## Density of states near the Fermi level and Fermi velocity for a set of crystals of the CdI2 type

With LDA+SOC in FLEUR, the density of states near the Fermi level and Fermi velocity were calculated for 8 crystals of the CdI2 type. The table collects the results. The geometries come from an earlier relaxation with PBE+D3(BJ).

| crystal | DOS within 0.2 eV of the Fermi level (states/eV per atom) | mean Fermi velocity (×10⁵ m/s) |
|---|---|---|
| PtTe2 | 0.445 | 5.7 |
| TaSe2 | 0.511 | 5.5 |
| TaS2 | 0.482 | 5.5 |
| HfTe2 | 0.320 | 5.1 |
| PtSe2 | 0.253 | 4.5 |
| TiSe2 | 0.330 | 4.1 |
| TiS2 | 0.207 | 3.5 |
| VS2 | 0.684 | 3.4 |

Of all entries, VS2 has the highest density of states near the Fermi level (0.684 states/eV per atom) and TiS2 the lowest (0.207 states/eV per atom). In this table, density of states near the Fermi level and Fermi velocity show no clear relation.